**Films that contain aluminium: surface energy and mean nearest-neighbour distance**

This table holds calculated values of the surface energy and mean nearest-neighbour distance for 7 films that contain aluminium, obtained with MEAM in LAMMPS.

| crystal | crystal structure | film | surface energy (J/m²) | mean nearest-neighbour distance (Å) |
|---|---|---|---|---|
| AlN(110) | zinc blende | 13.8 Å | 1.80 | 1.880 |
| AlCoNi(110) | half-Heusler | 7.8 Å | 1.03 | 2.384 |
| AlNi(110) | CsCl type | 10.1 Å | 1.65 | 2.490 |
| Al2Ni(001) | Immm | 8.0 Å | 1.12 | 2.539 |
| Al3Ni(11-20) | R-3m | 8.6 Å | 1.15 | 2.551 |
| MgAl5(010) | C2/m | 5.8 Å | 0.83 | 2.819 |
| MgAl(10-10) | R-3m | 3.5 Å | 0.60 | 2.824 |

The mean nearest-neighbour distance is largest for MgAl(10-10), at 2.824 Å, and smallest for AlN(110), at 1.880 Å. The surface energy and the mean nearest-neighbour distance largely run against each other: a higher surface energy usually comes with a smaller mean nearest-neighbour distance. Compared with AlCoNi(110), Al3Ni(11-20) has a higher surface energy, 1.15 J/m² against 1.03 J/m², but a mean nearest-neighbour distance that is larger, 2.551 Å against 2.384 Å.